### Results for crystals of four elements: bulk modulus and elastic constant C11

For 9 crystals of four elements, the table gives the bulk modulus and elastic constant C11 as calculated with PW91. The calculations were run in SIESTA 5.4.2.

| crystal | bulk modulus (GPa) | C11 (GPa) |
|---|---|---|
| BaCaTi2O6 (P4mm) | 99.20 | 303 |
| ScV2BrN2 (P-6m2) | 147.08 | 265 |
| Sr2NbSnO6 (P4/mmm) | 113.49 | 254 |
| Ba2SnPbO6 (P4/mmm) | 112.41 | 236 |
| LiZnAlF6 (P312) | 85.32 | 139 |
| AlIn2SbP2 (I-4m2) | 56.49 | 105 |
| AlIn2SbAs2 (I-4m2) | 49.39 | 89 |
| Cd3TeSeS (P3m1) | 46.40 | 66 |
| Cs2NaInF6 (Fm-3m) | 37.96 | 64 |

In this table, a higher elastic constant C11 mostly goes along with a higher bulk modulus. This does not hold for BaCaTi2O6 and Sr2NbSnO6. Although BaCaTi2O6 has the higher elastic constant C11 of the two (303 GPa against 254 GPa), its bulk modulus is lower, at 99.20 GPa against 113.49 GPa. The bulk modulus ranges from 37.96 GPa for Cs2NaInF6 to 147.08 GPa for ScV2BrN2.